With PW91 in GPAW, the effective hole mass, band gap and effective electron mass were calculated for 7 crystals of space group C2. The results are listed in the table. A separate method, PBEsol, was used earlier to relax the structures. The column of mean atomic mass comes from the formula, not from the calculations.

| crystal | mean atomic mass (u) | hole mass (mₑ) | band gap (eV) | electron mass (mₑ) |
|---|---|---|---|---|
| Zn6Te5Se | 92.4 | 0.2 | 1.2 | 0.09 |
| Al2CdTe2Se2 | 82.8 | 0.3 | 1.6 | 0.19 |
| HfSnSe2S2 | 86.5 | 0.8 | 1.0 | 0.61 |
| HfTiSe2S2 | 74.7 | 0.9 | 1.3 | 1.31 |
| ScGaSi2O7 | 25.7 | 2.2 | 4.2 | 0.68 |
| ScInSi2O7 | 29.8 | 2.3 | 3.7 | 0.54 |
| Si3GeO8 | 23.7 | 2.4 | 4.9 | 0.71 |

Of all entries, the band gap of Si3GeO8 is largest (4.9 eV). That of HfSnSe2S2 is smallest (1.0 eV). In most cases, a higher mean atomic mass goes with a smaller band gap. Exceptions may occur. Zn6Te5Se is an exception. Its mean atomic mass is higher than that of HfSnSe2S2 (92.4 u against 86.5 u). Yet its band gap, 1.2 eV, is larger than that of HfSnSe2S2, 1.0 eV. If only the 4 crystals that contain selenium are taken, the mean band gap is 1.3 eV. For the others, the mean is 4.3 eV.